### Calculated elastic constant C11 and shear modulus of crystals of space group R3m that contain phosphorus

Listed: elastic constant C11 and shear modulus of 14 crystals of space group R3m that contain phosphorus, computed with SevenNet-l3i5+D3(BJ) in SevenNet.

```json
[
  {"crystal": "Al5As3P2", "C11 (GPa)": 143.2, "shear modulus (GPa)": 35},
  {"crystal": "InBiPCl", "C11 (GPa)": 52.3, "shear modulus (GPa)": 9},
  {"crystal": "Al3In2P5", "C11 (GPa)": 120.2, "shear modulus (GPa)": 34},
  {"crystal": "Al2In3As3P2", "C11 (GPa)": 108.0, "shear modulus (GPa)": 30},
  {"crystal": "Zn2PI", "C11 (GPa)": 89.2, "shear modulus (GPa)": 15},
  {"crystal": "Al4In4Sb4As3P", "C11 (GPa)": 84.2, "shear modulus (GPa)": 21},
  {"crystal": "AlIn3Sb2P2", "C11 (GPa)": 79.1, "shear modulus (GPa)": 19},
  {"crystal": "Mg2PBr", "C11 (GPa)": 74.0, "shear modulus (GPa)": 10},
  {"crystal": "InBPN", "C11 (GPa)": 233.0, "shear modulus (GPa)": 36},
  {"crystal": "Al2AsP", "C11 (GPa)": 148.8, "shear modulus (GPa)": 35},
  {"crystal": "In5AsP4", "C11 (GPa)": 115.0, "shear modulus (GPa)": 34},
  {"crystal": "Mg2PCl", "C11 (GPa)": 90.3, "shear modulus (GPa)": 13},
  {"crystal": "Al5AsP4", "C11 (GPa)": 156.5, "shear modulus (GPa)": 39},
  {"crystal": "Al4In4Sb4AsP3", "C11 (GPa)": 87.1, "shear modulus (GPa)": 23}
]
```

Of all entries, InBPN has the highest elastic constant C11 (233.0 GPa) and InBiPCl the lowest (52.3 GPa). Where the shear modulus is higher, the elastic constant C11 is usually higher as well. Against this trend, the elastic constant C11 of Al4In4Sb4As3P (84.2 GPa) is lower than that of Mg2PCl (90.3 GPa), even though the shear modulus of Al4In4Sb4As3P (21 GPa) is higher than that of Mg2PCl (13 GPa).